For 18 films with (11-20) faces, the band gap and mean nearest-neighbour distance were calculated with r2SCAN using the unnamed code, and the results are gathered in the following table.

| crystal | crystal structure | film | band gap (eV) | mean nearest-neighbour distance (Å) |
|---|---|---|---|---|
| Mg2CdHgTe4(11-20) | P3m1 | 4.6 Å | 2.607 | 2.74 |
| LiCuBrCl(11-20) | P3m1 | 9.7 Å | 2.501 | 2.32 |
| ZnSe(11-20) | R3m | 10.0 Å | 2.438 | 2.41 |
| MgHfIn2O6(11-20) | P-3m1 | 7.0 Å | 2.341 | 2.03 |
| MgSiN2(11-20) | P3m1 | 7.7 Å | 2.134 | 1.76 |
| MgZn4Te5(11-20) | R3m | 6.5 Å | 2.054 | 2.61 |
| CdSnO3(11-20) | R-3 | 5.5 Å | 1.833 | 2.05 |
| La2MgMnO6(11-20) | R-3 | 5.5 Å | 1.578 | 1.96 |
| ZnHgTeSe(11-20) | P3m1 | 8.5 Å | 1.524 | 2.54 |
| Ga4SbAsP2(11-20) | R3m | 8.1 Å | 1.236 | 2.39 |
| AlGa2SbAs2(11-20) | P3m1 | 8.2 Å | 1.164 | 2.47 |
| GaIn2As3(11-20) | P3m1 | 6.4 Å | 0.703 | 2.54 |
| TaSi2(11-20) | P6_222 | 6.4 Å | 0.000 | 2.53 |
| W2Mo5B14(11-20) | – | 11 Å, W at the surface | 0.000 | 1.94 |
| V3Al2WC2(11-20) | P3m1 | 5.8 Å | 0.000 | 2.13 |
| LaAlSi2(11-20) | P-3m1 | 10.4 Å | 0.000 | 2.61 |
| MoB2(11-20) | P6/mmm | 7.5 Å | 0.000 | 1.94 |
| Au2PtIr(11-20) | P-6m2 | 6.9 Å | 0.000 | 2.62 |

For the crystals considered here, knowing the band gap says little about the mean nearest-neighbour distance, as no consistent relation between them can be seen.